## Calculated lattice parameters c of crystals of space group R3m that contain antimony

The following table summarises lattice parameters c for 9 crystals of space group R3m that contain antimony. The values were computed in VASP at the RPBE level. Mean atomic masses are given for reference and were obtained from the formulae, not from the calculations.

```
crystal    c (Å)  mean atomic mass (u)
B2SbAs   17.6624                    55
TaGe2Sb  21.2613                   112
In2SbAs  22.5018                   107
Al2SbP   20.5504                    52
Ga2SbAs  20.9759                    84
Al2SbAs  20.9246                    63
GaInSb2  22.5696                   107
NbGe2Sb  21.3619                    90
VGe2Sb   20.7262                    79
```

The largest lattice parameter c in the table is found for GaInSb2 (22.5696 Å), the smallest for B2SbAs (17.6624 Å). Crystals with a higher mean atomic mass tend to have a larger lattice parameter c as well, though not without exceptions. One departure from this is found for TaGe2Sb compared with In2SbAs. The mean atomic mass is higher for TaGe2Sb (112 u against 107 u), but the lattice parameter c is smaller (21.2613 Å against 22.5018 Å). The series VGe2Sb 20.7262 Å, NbGe2Sb 21.3619 Å, TaGe2Sb 21.2613 Å, in which one element is exchanged down its group, shows the lattice parameter c rising at some steps and falling at others.